This table records the calculated degree of spin polarisation near the Fermi level, density of states near the Fermi level and maximum atomic spin moment for 8 crystals of space group Pmm2. All calculations were done with PBE in SIESTA 5.4.2. Before these calculations, the structures were relaxed with PBEsol.

```
crystal      degree of spin polarisation (%)  DOS within 0.2 eV of the Fermi level (states/eV per atom)  max. spin moment of an atom (μB)
MnCoNiPt                               27.19                                                      0.917                             3.261
Fe2CoPt2Ir3                            14.35                                                      0.974                             3.012
Fe4Co3Ni                               62.43                                                      0.970                             2.567
Ba2VCoO6                               55.94                                                      0.270                             2.314
CoCu3                                  57.99                                                      0.836                             1.481
Cr2WMoN4                               24.87                                                      0.557                             1.370
VSn2SbO6                               75.33                                                      0.239                             0.817
CoRu3                                   1.40                                                      0.999                             0.505
```

The maximum atomic spin moment did not follow the density of states near the Fermi level in any clear way across these crystals. The maximum atomic spin moment ranged from 0.505 μB for CoRu3 to 3.261 μB for MnCoNiPt, so these two crystals had the smallest and the largest maximum atomic spin moment in the set.